Using SIESTA with WC, volume per atom and effective electron mass were computed for 17 crystals of space group Amm2, and these values make up the table below.

```
crystal     volume per atom (Å³)  electron mass (mₑ)
Ba2ZrTiO6                  13.64               0.569
BaSrTi2O6                  12.30               0.557
KMgZn3AsO3                 16.66               0.084
VTlF8                      13.70               0.442
NaLuTi2O6                  11.42               1.447
KLaHf2O6                   13.68               0.565
BaSrZr2O6                  14.42               0.477
MgZn3O4                    12.35               0.221
Sr2ZrTiO6                  12.98               0.574
BaCaZr2O6                  14.36               0.700
CaZn3O4                    13.44               0.236
KMg3ZnAsO3                 17.34               0.128
MgCd3Te4                   34.29               0.084
MgCd3S4                    24.46               0.154
MgCd3Se4                   27.97               0.090
HfTiPb2O6                  13.35               0.466
Zn3HgSe2S2                 22.88               0.084
```

If the rows are compared pairwise, the one with the larger volume per atom usually has the smaller effective electron mass. Compare BaCaZr2O6 with MgZn3O4. With 14.36 Å³ against 12.35 Å³, BaCaZr2O6 has the larger volume per atom, and still its effective electron mass is larger: 0.700 mₑ against 0.221 mₑ. Along MgCd3S4 24.46 Å³, MgCd3Se4 27.97 Å³, MgCd3Te4 34.29 Å³, where one element moves down its group, the volume per atom goes up with each step. The 3 crystals that contain cadmium have a mean volume per atom of 28.91 Å³. The others average 14.47 Å³.